**Crystals that contain silver compared by formation energy, density and mean nearest-neighbour distance**

Calculations with PBEsol in the unnamed code gave the formation energy, density and mean nearest-neighbour distance of the 9 crystals that contain silver in this table. The mean atomic mass needs no calculation of the crystal. The formula gives it.

```
crystal             formation energy (eV/atom)  mean atomic mass (u)  density (g/cm³)  mean nearest-neighbour distance (Å)
Li3Ag3AsN (P3m1)                          0.06                  54.2             6.16                                2.369
Al4Ag3 (I4/mmm)                          −0.04                  61.6             6.30                                2.798
KAgSb2S4 (C2)                            −0.43                  64.8             4.15                                2.530
Al3Ni2Ag (P4/mmm)                        −0.48                  51.0             6.47                                2.523
La3Ag3AuSn4 (Cm)                         −0.68                 128.4             8.76                                2.892
Ba2Ag2BiAs (P-3m1)                       −0.71                 129.1             7.29                                3.000
Sc2Ag2TeSe3 (Fmm2)                       −0.84                  83.8             4.98                                2.597
Na4AgBr2Cl3 (Immm)                       −1.49                  46.6             3.35                                2.785
Na4AgBr2F3 (Immm)                        −1.83                  41.7             3.79                                2.453
```

Where the mean nearest-neighbour distance is larger, the mean atomic mass tends to be higher as well. An exception: Al4Ag3 has a larger mean nearest-neighbour distance than Sc2Ag2TeSe3 (2.798 Å against 2.597 Å), and still its mean atomic mass of 61.6 u is lower than that of Sc2Ag2TeSe3, 83.8 u. The largest mean nearest-neighbour distance belongs to Ba2Ag2BiAs, at 3.000 Å, and the smallest mean nearest-neighbour distance to Li3Ag3AsN, at 2.369 Å.

These results say nothing about whether each crystal can be made. Some exist only on paper.